I used VASP with PBEsol to calculate the minimum direct gap, volume per atom and density of 20 crystals that contain nitrogen. The table collects the results. I did not calculate the mean atomic mass. It follows directly from the formula of each crystal.

| crystal | structure | minimum direct gap (eV) | volume per atom (Å³) | density (g/cm³) | mean atomic mass (u) |
|---|---|---|---|---|---|
| B2PN | Pmc2_1 | 0.841 | 8.6 | 3.22 | 16.65 |
| SiCN2 | Pmn2_1 | 2.280 | 8.9 | 3.16 | 17.03 |
| Al2GaB2N5 | Cm | 2.950 | 8.6 | 4.14 | 21.53 |
| ScAl2CNO | R-3m | 0.758 | 11.1 | 3.52 | 23.49 |
| ScGaB2N4 | Cm | 2.053 | 9.0 | 4.43 | 24.04 |
| Al5GaN6 | R3 | 3.689 | 10.6 | 3.76 | 24.06 |
| RbC2N3 | Pbcm | 4.572 | 17.9 | 2.35 | 25.25 |
| Y3AlSi6N8O6 | Cm | 2.825 | 11.4 | 4.08 | 27.93 |
| LaY3Si6N8O6 | Cm | 3.299 | 12.0 | 4.52 | 32.59 |
| Ca3NCl3 | Pm-3m | 1.382 | 21.6 | 2.64 | 34.37 |
| Ga2InB2N5 | I-4m2 | 1.634 | 9.6 | 6.01 | 34.59 |
| ScAlInN3 | Imm2 | 2.043 | 10.8 | 5.87 | 38.13 |
| Cs2LiIrC6N6 | Fm-3m | 5.599 | 19.1 | 3.38 | 38.82 |
| BaHfN2O8 | P-3m1 | 3.111 | 13.2 | 4.96 | 39.32 |
| SrCa3Zn2N4 | Amm2 | 0.862 | 16.5 | 3.97 | 39.46 |
| Sc2AsN | P3m1 | 1.038 | 19.7 | 3.78 | 44.71 |
| ScInN2 | Pna2_1 | 2.199 | 14.8 | 5.27 | 46.95 |
| ScGaIn2N4 | C2/m | 1.270 | 11.5 | 7.23 | 50.04 |
| Cu4NCl | P-43m | 0.879 | 15.8 | 5.32 | 50.61 |
| HfGe2N4 | R3m | 1.095 | 11.2 | 8.07 | 54.25 |

The minimum direct gap and the mean atomic mass do not appear to be related in any clear way here. Separating out the 4 crystals that contain carbon gives a mean minimum direct gap of 3.302 eV for them and 1.948 eV for the rest. No crystal here has a minimum direct gap above that of Cs2LiIrC6N6 (5.599 eV) or below that of ScAl2CNO (0.758 eV).